### Outward shift of the neighbours, density of states near the Fermi level and maximum shift of a host atom computed for a set of point defects in crystals that contain selenium

This table holds the outward shift of the neighbours, density of states near the Fermi level and maximum shift of a host atom for 8 point defects in crystals that contain selenium. None of it is measured: the numbers were computed with rev-vdW-DF2, using VASP.

| crystal | crystal structure | defect | mean outward shift of neighbours (Å) | DOS within 0.4 eV of the Fermi level (states/eV per atom) | max. shift of a host atom (Å) |
|---|---|---|---|---|---|
| HfPtSe4 | P-3m1 | Pt vacancy, cell of 23 atoms | −0.137 | 0.27 | 0.8 |
| ZrMoTe2Se2 | Pm | Mo vacancy, cell of 23 atoms | −0.018 | 0.63 | 0.4 |
| TiSnTe2Se2 | Pm | Sn-on-Ti antisite, cell of 24 atoms | 0.197 | 0.51 | 0.4 |
| NbWTe2Se2 | P3m1 | Se-on-W antisite, cell of 24 atoms | 0.171 | 0.63 | 0.2 |
| NbMoTeSe3 | P3m1 | Mo-on-Se antisite (site 2 of 3), +0.8% biaxial strain in the (0001) plane, cell of 24 atoms | −0.175 | 0.30 | 0.2 |
| ZrHfTeSe3 | P3m1 | Se vacancy (site 3 of 3), cell of 23 atoms | 0.085 | 0.44 | 0.1 |
| TaW3Se8 | Pmm2 | Ta-on-W antisite (site 3 of 3), cell of 24 atoms | 0.025 | 0.47 | 0.0 |
| NbWSe2S2 | P-6m2 | S-on-Se antisite, cell of 24 atoms | −0.026 | 0.39 | 0.0 |

Crystals with a higher density of states near the Fermi level tend to have a larger outward shift of the neighbours as well, though this is a tendency and not a strict rule. Take the Mo vacancy in ZrMoTe2Se2 (density of states near the Fermi level 0.63 states/eV per atom, outward shift of the neighbours −0.018 Å) and the Se vacancy in ZrHfTeSe3 (density of states near the Fermi level 0.44 states/eV per atom, outward shift of the neighbours 0.085 Å). The first has the higher density of states near the Fermi level, but its outward shift of the neighbours is smaller, which goes against the trend. The largest outward shift of the neighbours belongs to the Sn-on-Ti antisite in TiSnTe2Se2, with 0.197 Å, and the smallest outward shift of the neighbours to the Mo-on-Se antisite in NbMoTeSe3, with −0.175 Å.